Computed volume per atom, minimum direct gap and formation energy: crystals that contain germanium

Each row of the table below is one of 7 crystals that contain germanium. The columns give the volume per atom, minimum direct gap and formation energy, which we calculated with revPBE in VASP.

```
crystal,volume per atom (Å³),minimum direct gap (eV),formation energy (eV/atom)
SiGe (P3m1),22.4,0.2,0.04
SiGe (wurtzite),22.4,0.4,0.05
GePb2SeS2 (P3m1),26.6,0.7,-0.38
SiGe (zinc blende),22.5,1.2,0.04
Sr2TiGeO6 (Fm-3m),12.1,2.7,-2.52
Sr2ZrGeO6 (Fm-3m),13.1,4.0,-2.61
Sr2HfGeO6 (Fm-3m),12.9,4.0,-2.65
```

Among the crystals, 3 contain oxygen. Their mean minimum direct gap was 3.6 eV, while the others had a mean minimum direct gap of 0.6 eV. The formation energy and the minimum direct gap tended to move in opposite directions. Crystals whose formation energy was higher mostly had a minimum direct gap that was smaller. The trend breaks for SiGe (wurtzite) and SiGe (P3m1). Although the formation energy of SiGe (wurtzite) is higher (0.05 eV/atom, compared with 0.04 eV/atom for SiGe (P3m1)), the minimum direct gap of SiGe (wurtzite) is larger (0.4 eV, compared with 0.2 eV).

Whether all of these crystals can be made was not something these calculations revealed. Some of them are found only on paper.